Calculated values of volume per atom, formation energy and density for 7 crystals of space group Pmma follow. Method: SevenNet-l3i5, program: SevenNet. The mean atomic mass is not a calculated result. It follows from the formula.

```
crystal  mean atomic mass (u)  volume per atom (Å³)  formation energy (eV/atom)  density (g/cm³)
LaTiNO2                 46.56                12.527                       −2.69              6.2
LaZrNO2                 55.23                14.815                       −2.59              6.2
LaHfNO2                 72.68                14.316                       −2.75              8.4
TiPd                    77.14                15.804                       −0.57              8.1
HfNi2Si                 80.99                13.516                       −0.64              9.9
NiCuSn2                 89.91                18.160                       −0.13              8.2
NbRh                    97.91                16.163                       −0.40             10.1
```

As a rule, the entries with larger volumes per atom also show higher formation energies. The trend breaks for LaZrNO2 and HfNi2Si. Although the volume per atom of LaZrNO2 is larger, at 14.815 Å³ against 13.516 Å³, its formation energy of −2.59 eV/atom is lower than the −0.64 eV/atom of HfNi2Si. 3 entries contain lanthanum. Their volume per atom averages 13.886 Å³, compared with 15.911 Å³ for the others. The volume per atom is largest for NiCuSn2 at 18.160 Å³ and smallest for LaTiNO2 at 12.527 Å³. Replacing one element by its heavier group neighbours gives no steady trend in volume per atom: LaTiNO2 12.527 Å³, LaZrNO2 14.815 Å³, LaHfNO2 14.316 Å³.